# Table of volume per atom, formation energy and density for crystals that contain oxygen

Calculated values only: volume per atom, formation energy and density of 13 crystals that contain oxygen, obtained with SevenNet at the SevenNet-0+D3(BJ) level. The column for mean atomic mass is taken from the formula of each crystal.

| crystal | structure | volume per atom (Å³) | formation energy (eV/atom) | mean atomic mass (u) | density (g/cm³) |
|---|---|---|---|---|---|
| ZrHfTi2O8 | I-4m2 | 12.37 | -3.2124 | 41 | 5.5 |
| SrBiAsO6 | P312 | 14.42 | -1.6430 | 52 | 6.0 |
| ZnO | rock salt | 9.95 | -1.3919 | 41 | 6.8 |
| Li2Si2O5 | Ccc2 | 11.35 | -2.7114 | 17 | 2.4 |
| TaNO | P2_1/c | 10.74 | -2.0327 | 70 | 10.9 |
| ScNbPb2O6 | Amm2 | 14.09 | -2.3377 | 65 | 7.6 |
| ZnPO3 | R3 | 14.49 | -1.5637 | 29 | 3.3 |
| LaLuY2O6 | Pm | 14.02 | -3.6162 | 59 | 7.0 |
| AlGaO3 | R3 | 9.22 | -2.5322 | 29 | 5.2 |
| HfSiSn2O8 | Immm | 11.28 | -2.4053 | 48 | 7.0 |
| LaY5Nb2O14 | C2/m | 13.45 | -3.3834 | 45 | 5.6 |
| TaAsO5 | Pnma | 16.07 | -2.0542 | 48 | 5.0 |
| SiGeO4 | Immm | 8.70 | -2.2398 | 27 | 5.2 |

The formation energy ranges from -3.6162 eV/atom for LaLuY2O6 to -1.3919 eV/atom for ZnO. The volume per atom and the formation energy do not follow each other in any clear way here. Similar volume per atom, different formation energy: ScNbPb2O6 has 14.09 Å³ and -2.3377 eV/atom, LaLuY2O6 has 14.02 Å³ and -3.6162 eV/atom.

Calculations of this kind do not show whether all of these crystals can be made. Some exist only on paper.